## The band gaps of crystals that contain strontium

None of the numbers in this table were measured. They are the band gaps of 8 crystals that contain strontium, computed with PBEsol in SIESTA. These calculations start from structures that had already been relaxed, using PBE rather than the method applied here. Unlike the other columns, the mean atomic mass requires no calculation of the crystal. The formula alone fixes it.

```
crystal,band gap (eV),mean atomic mass (u)
SrHfO3 (cubic perovskite),3.59,62.8
BaSrHf2O6 (Pmm2),3.49,67.8
Ba4SrZr5O15 (Cmmm),3.01,53.3
BaSrTi2O6 (Fm-3m),1.70,41.7
Sr4Bi2O (I4/mmm),0.87,112.1
SrPd2As2 (P4/nmm),0.00,90.1
Sr2ZrRuO6 (C2/m),0.00,46.4
Sr2InCu3O7 (Pmmm),0.00,45.6
```

On average, the band gap is 2.73 eV for the 3 crystals that contain barium and 0.89 eV for the remaining ones. The band gap does not appear to follow the mean atomic mass in any clear way for this set of crystals.